### Calculated density, density of states near the Fermi level and volume per atom for crystals of space group Pmmm

The table below lists the density, density of states near the Fermi level and volume per atom of 12 crystals of space group Pmmm, all calculated with PBEsol in GPAW 26.7.0.

```
crystal      density (g/cm³)  DOS within 0.2 eV of the Fermi level (states/eV per atom)  volume per atom (Å³)
GaInNi4Sn2             9.383                                                        0.3                14.528
MnFeNiPt              12.460                                                        1.1                12.146
Fe2Ni2Pt3Ir           15.927                                                        0.9                13.118
ZrTiV2Si4              5.152                                                        0.6                14.233
Mn2CoNi                8.879                                                        1.4                10.637
ZrHfNb2Si4             7.214                                                        0.5                16.339
Ti3NbSi2Ge2            5.979                                                        0.6                15.203
Fe2Ni2CuPt3           14.222                                                        0.9                12.813
ScTaH2                 8.499                                                        0.4                11.133
Rb2CdSnIBr5            4.229                                                        0.0                36.453
VWSi2                  8.958                                                        0.7                13.483
AlGaCu                 5.530                                                        0.3                16.039
```

There is a general tendency in the table for a larger volume per atom to go with a lower density of states near the Fermi level, although it does not hold for every pair. It does not hold for VWSi2 against ScTaH2: volume per atom 13.483 Å³ against 11.133 Å³, but density of states near the Fermi level 0.7 states/eV per atom against 0.4 states/eV per atom, so the density of states near the Fermi level of VWSi2 is higher.

ZrHfNb2Si4 and GaInNi4Sn2 are a further exception: ZrHfNb2Si4 has the larger volume per atom (16.339 Å³ against 14.528 Å³), yet its density of states near the Fermi level is higher, at 0.5 states/eV per atom against 0.3 states/eV per atom. Volume per atom runs from 10.637 Å³ for Mn2CoNi up to 36.453 Å³ for Rb2CdSnIBr5.